## Distance to the site's neighbours, density of states near the Fermi level and substitution energy for a set of selenium-doped crystals

The table below lists the distance to the site's neighbours, density of states near the Fermi level and substitution energy of 8 selenium-doped crystals, as calculated with PBEsol in VASP 6.6.1.

| crystal | crystal structure | defect | mean distance to neighbours (Å) | DOS within 0.4 eV of the Fermi level (states/eV per atom) | substitution energy (eV) |
|---|---|---|---|---|---|
| Tl2BiSb | P4/mmm | Se-doped, cell of 32 atoms | 3.398 | 0.523 | −0.12 |
| WP | I4_1md | Se-doped, cell of 36 atoms | 2.529 | 0.514 | 1.94 |
| MgAgSb | I-4m2 | Se-doped, +1.2% biaxial strain in the (001) plane, cell of 24 atoms | 2.831 | 0.183 | −0.01 |
| Ca2SnPCl3 | P4/mmm | Se-doped, cell of 28 atoms | 2.962 | 0.160 | −0.77 |
| TaWCN | Pmm2 | Se-doped, cell of 32 atoms | 2.372 | 0.134 | 3.67 |
| In3AsPN | P3m1 | Se-doped, cell of 24 atoms | 2.672 | 0.120 | −0.56 |
| TaNbN2 | Pmm2 | Se-doped, cell of 24 atoms | 2.386 | 0.118 | 5.07 |
| Al2Ga2PN3 | P3m1 | Se-doped, cell of 32 atoms | 2.384 | 0.089 | 0.30 |

In most cases, the crystals whose distance to the site's neighbours is larger are those whose substitution energy is lower. The tendency does not hold in every case. Compare Se-doped Tl2BiSb and Se-doped Ca2SnPCl3: the former has the larger distance to the site's neighbours (3.398 Å against 2.962 Å), but its substitution energy is higher (−0.12 eV against −0.77 eV). The 4 crystals that contain phosphorus have a mean substitution energy of 0.23 eV, the others one of 2.15 eV. Among these crystals, Se-doped TaNbN2 has the highest substitution energy and Se-doped Ca2SnPCl3 the lowest. We treat the defects as neutral and give their energies for the exchange of atoms with the pure elements.